Calculations with PBE+rVV10L in VASP 6.6.1 supplied the mean nearest-neighbour distance and effective electron mass shown below for 12 crystals of three elements.

| crystal | mean nearest-neighbour distance (Å) | electron mass (mₑ) |
|---|---|---|
| CdPbI4 (R-3m) | 3.136 | 0.46 |
| WMoTe4 (P-6m2) | 2.732 | 0.45 |
| WMoSe4 (P-6m2) | 2.541 | 0.54 |
| WMoS4 (P-6m2) | 2.413 | 0.61 |
| HgHF (half-Heusler) | 2.378 | 0.23 |
| Zr3GeO8 (C2/m) | 1.998 | 0.61 |
| Hf3GeO8 (C2/m) | 1.991 | 0.52 |
| MgZnO2 (P-4m2) | 1.985 | 0.26 |
| GeSn3O8 (C2/m) | 1.984 | 0.17 |
| Si3GeO8 (C2/m) | 1.787 | 0.42 |
| HfSi5N8 (I-4) | 1.764 | 0.48 |
| Ge2CO6 (C2) | 1.557 | 0.51 |

Sorting the crystals by effective electron mass leaves the mean nearest-neighbour distance without any clear pattern. Crystals that contain molybdenum, 3 in number, show a mean effective electron mass of 0.53 mₑ, compared with 0.41 mₑ for the rest.